Calculated net spin moment per atom and work function of films with (11-20) faces

For 9 films with (11-20) faces, the net spin moment per atom and work function were calculated with PBEsol, using VASP 6.6.1. The values are given in the table below.

| crystal | crystal structure | film | net moment per atom (μB) | work function (eV) |
|---|---|---|---|---|
| NiCu(11-20) | WC type | 7.4 Å | 0.17 | 4.6 |
| Nb3V2N5(11-20) | – | 7 Å, V at the surface | 0.29 | 4.1 |
| CoCu2Ag(11-20) | P3m1 | 7.8 Å | 0.42 | 4.4 |
| KCrS2(11-20) | R-3m | 5.4 Å | 0.54 | 3.2 |
| MnPtSb2(11-20) | – | 8 Å, Pt at the surface | 0.55 | 4.9 |
| InCo3Ni3Pd2(11-20) | – | 8 Å, In at the surface | 0.83 | 4.3 |
| Co2NiPd(11-20) | R-3m | 6.4 Å | 1.13 | 4.7 |
| FePd(11-20) | R-3m | 4.0 Å | 1.69 | 4.6 |
| CrTe(11-20) | NiAs type | 6.0 Å | 1.85 | 4.3 |

CrTe(11-20) is found to have the largest net spin moment per atom in the table (1.85 μB), while NiCu(11-20) has the smallest (0.17 μB). The values of the net spin moment per atom and of the work function show no evident relation to each other in this table. The 3 crystals that contain palladium have a mean net spin moment per atom of 1.22 μB, the others one of 0.64 μB. The net spin moment per atom is nearly the same for KCrS2(11-20) and MnPtSb2(11-20), at 0.54 μB and 0.55 μB. Their work function, however, is 3.2 eV and 4.9 eV.